A table of distance to the site's neighbours, change in volume per atom and gap between filled and empty levels for iron-doped crystals that contain silicon

Listed in the table are the distance to the site's neighbours, change in volume per atom and gap between filled and empty levels of 7 iron-doped crystals that contain silicon, computed with PBE using the VASP code.

| crystal | crystal structure | defect | mean distance to neighbours (Å) | change in volume (%) | gap between filled and empty levels (eV) |
|---|---|---|---|---|---|
| CaSiSnO5 | C2/c | Fe-doped, cell of 32 atoms | 1.9829 | -2.5 | 0.900 |
| RuSi | P2_13 | Fe-doped, cell of 32 atoms | 2.6674 | -1.0 | 0.188 |
| Mg2SiGeO6 | R3 | Fe-doped, cell of 40 atoms | 1.9093 | -0.4 | 0.330 |
| MnSiO4 | Cmmm | Fe-doped, cell of 36 atoms | 1.8848 | -0.3 | 0.228 |
| VCoSi | half-Heusler | Fe-doped, cell of 48 atoms | 2.3376 | 0.1 | 0.000 |
| ZrHfSi2O8 | I-4m2 | Fe-doped, cell of 36 atoms | 1.7637 | 1.5 | 0.000 |
| Si3N4 | P31c | Fe-doped, cell of 28 atoms | 1.8668 | 1.9 | 0.169 |

The distance to the site's neighbours ranges from 1.7637 Å for Fe-doped ZrHfSi2O8 up to 2.6674 Å for Fe-doped RuSi. As a rule, though not without exceptions, the crystals whose change in volume per atom is larger have a smaller distance to the site's neighbours. Fe-doped VCoSi and Fe-doped Mg2SiGeO6 are an example that does not fit. Although the change in volume per atom of Fe-doped VCoSi is larger (0.1 %, versus -0.4 % for Fe-doped Mg2SiGeO6), its distance to the site's neighbours is larger (2.3376 Å, versus 1.9093 Å). Taking the mean distance to the site's neighbours of the 4 crystals that contain oxygen gives 1.8852 Å, and the same mean for all the others gives 2.2906 Å.